### Tabulated band gap and effective hole mass of crystals that contain barium

For 8 crystals that contain barium, the band gap and effective hole mass were calculated with mBEEF in VASP 6.6.1. The values are collected in the following table.

| crystal | structure | band gap (eV) | hole mass (mₑ) |
|---|---|---|---|
| Ba2MgS3 | P-3m1 | 2.8 | 0.67 |
| BaNa2SiS4 | I-42m | 3.7 | 1.42 |
| BaNa2SiTe4 | I-42m | 1.8 | 0.82 |
| BaSr2O3 | Cmcm | 3.4 | 0.95 |
| Ba2ZrPdO6 | Fm-3m | 1.6 | 2.89 |
| BaNa2SiSe4 | I-42m | 3.0 | 1.13 |
| Ba2AuN | R3m | 1.1 | 1.34 |
| BaSr5O6 | P-62m | 3.6 | 0.94 |

No clear trend connects the band gap with the effective hole mass among these crystals. In the series BaNa2SiS4 3.7 eV, BaNa2SiSe4 3.0 eV, BaNa2SiTe4 1.8 eV, one element is replaced by the next heavier member of its group, and the band gap falls at each step.